For 13 films that contain gallium, the table gives band gap and electron affinity. The values come from PBE calculations run in VASP.

| crystal | crystal structure | film | band gap (eV) | electron affinity (eV) |
|---|---|---|---|---|
| Ga2O3(100) | C2/m | 18.2 Å | 2.001 | 5.01 |
| AlGaIn2N4(11-20) | P3m1 | 5.1 Å | 0.568 | 4.63 |
| Ga3InN4(010) | Cm | 8.3 Å | 1.015 | 4.54 |
| GaCuSe2(110) | I-42d | 10.0 Å | 0.901 | 4.26 |
| GaIn5P6(10-10) | P31m | 18.7 Å | 0.977 | 4.14 |
| AlGa2As2P(010) | Imm2 | 12.0 Å | 1.025 | 4.11 |
| Al2GaAs3(100) | I-4m2 | 8.1 Å | 1.132 | 4.10 |
| AlGa2Sb2As(010) | Imm2 | 4.3 Å | 1.059 | 3.85 |
| ScGaO3(11-20) | R3c | 5.2 Å | 2.707 | 3.81 |
| CaGaGeH(11-20) | P3m1 | 6.2 Å | 0.418 | 3.67 |
| MgAlGaO4(11-20) | R3m | 6.3 Å | 2.462 | 3.67 |
| CaAl2GaAs(11-20) | P3m1 | 4.2 Å | 0.650 | 3.56 |
| ScAlGa2O6(100) | – | 12 Å, Sc at the surface | 3.302 | 3.21 |

- The band gap is largest for ScAlGa2O6(100) and smallest for CaGaGeH(11-20), at 3.302 eV and 0.418 eV respectively.
- The band gap and the electron affinity of these crystals vary independently, as far as the table shows.
- The 4 crystals that contain oxygen have a mean band gap of 2.618 eV, the others one of 0.861 eV.